**Computed density of states near the Fermi level and density, crystals of space group R-3m**

The table lists density of states near the Fermi level and density for 11 crystals of space group R-3m, calculated with r2SCAN in VASP 6.6.1.

| crystal | DOS within 0.2 eV of the Fermi level (states/eV per atom) | density (g/cm³) |
|---|---|---|
| AlInO2 | 0.1 | 6.3 |
| Cd4TeS3 | 0.1 | 6.3 |
| Hf2Ti3C5 | 0.1 | 8.4 |
| InAgSe2 | 0.2 | 7.0 |
| BaCu4As2 | 0.2 | 7.2 |
| Sn4C3O | 0.2 | 7.8 |
| Ga2TeS | 0.4 | 5.8 |
| Al4NiRu | 0.5 | 4.7 |
| Al3Ni2 | 0.6 | 5.0 |
| Ac4CdHgGe2 | 0.8 | 9.0 |
| CdIr4 | 0.9 | 19.4 |

Knowing the density of a crystal here says little about its density of states near the Fermi level.